We calculated the outward shift of the neighbours and maximum shift of a host atom for 13 point defects in crystals that contain zirconium using PET-OMat-S in UPET, and the results are gathered in the table.

```
crystal,crystal structure,defect,mean outward shift of neighbours (Å),max. shift of a host atom (Å)
ZrTi3O8,Cm,"O vacancy (site 5 of 8), cell of 35 atoms",0.242,0.45
Zr2Sn2SeS7,Cm,"Sn-on-S antisite (site 2 of 5), cell of 24 atoms",0.138,0.41
Mg4ZrSi2SnN8,P1,"Sn-on-Si antisite (site 2 of 2), cell of 32 atoms",0.263,0.29
Zr3Si3N8,R3,"N vacancy (next to 2 Si), cell of 27 atoms",0.098,0.21
Zr2HfN3,P2/m,"Hf vacancy, cell of 23 atoms",0.124,0.14
Zr3W2Si3,P6_3/mcm,"W-on-Zr antisite, cell of 32 atoms",-0.025,0.10
ZrTi3C3N,R3m,"Zr vacancy, cell of 31 atoms",0.075,0.09
Zr4HfC2N3,Cm,"N vacancy (site 3 of 3), cell of 29 atoms",0.071,0.09
ZrTi2N3,P-3m1,"N vacancy (next to 6 Ti), cell of 23 atoms",0.083,0.08
Zr3N4,Fd-3m,"N vacancy, cell of 27 atoms",0.038,0.07
Zr2Hf3N5,R-3m,"N vacancy (site 1 of 3), cell of 29 atoms",0.053,0.06
ZrNbN2,P-6m2,"N vacancy, cell of 35 atoms",0.016,0.05
Zr2PtIr3Si4,P-4m2,"Pt-on-Ir antisite (5-fold site), cell of 30 atoms",0.020,0.03
```

The maximum shift of a host atom spans a range from 0.03 Å for the Pt-on-Ir antisite in Zr2PtIr3Si4 up to 0.45 Å for the O vacancy in ZrTi3O8, which mark the smallest and largest values in the set. The maximum shift of a host atom mostly follows the outward shift of the neighbours. Crystals whose outward shift of the neighbours is larger generally show a larger maximum shift of a host atom. Compare the N vacancy in Zr2Hf3N5 with the W-on-Zr antisite in Zr3W2Si3. The outward shift of the neighbours is 0.053 Å for the N vacancy in Zr2Hf3N5 and -0.025 Å for the W-on-Zr antisite in Zr3W2Si3, so the N vacancy in Zr2Hf3N5 has the larger outward shift of the neighbours. Even so, its maximum shift of a host atom is smaller: 0.06 Å against 0.10 Å. The 9 crystals that contain nitrogen have a mean maximum shift of a host atom of 0.12 Å. The others average 0.25 Å.